## Calculated distance to the site's neighbours and change in volume per atom for point defects in crystals that contain indium

For 15 point defects in crystals that contain indium, the distance to the site's neighbours and change in volume per atom given here were computed with PBEsol, using VASP.

```
crystal    crystal structure                      defect  mean distance to neighbours (Å)  change in volume (%)
In2O3                   R-3c                     8.33% N                            2.224                  0.86
Al2InSb3                P3m1                    16.7% Zn                            2.599                 −1.65
Ga2InN3                 P3m1                      25% Ge                            1.968                  1.53
Sc3InN4                 Cmmm                     12.5% C                            2.275                  1.27
GaInP2                    Pm  Sn-doped, cell of 24 atoms                            2.622                  2.74
In2CS                   P3m1  As-doped, cell of 36 atoms                            2.596                  3.36
Ga3InAs4                P3m1  Sb-doped, cell of 48 atoms                            2.618                  0.98
InSb             zinc blende  Al-doped, cell of 32 atoms                            2.695                 −1.04
InBi             zinc blende  Hg-doped, cell of 32 atoms                            2.866                 −0.39
GaIn2AsP2               Imm2  Sn-doped, cell of 30 atoms                            2.639                  2.51
GaInN2                   R3m                    14.3% Cd                            2.187                  0.13
AlIn2N3                 P3m1  Ga-doped, cell of 36 atoms                            2.044                  0.39
In6SbAs5                P3m1  Ge-doped, cell of 36 atoms                            2.610                 −0.01
Sr2Al7In                C222                    16.7% Ba                            3.527                  0.80
In3Au2Pd                Cmmm  Ag-doped, cell of 36 atoms                            2.938                  0.97
```

No consistent pattern links the distance to the site's neighbours to the change in volume per atom among these crystals.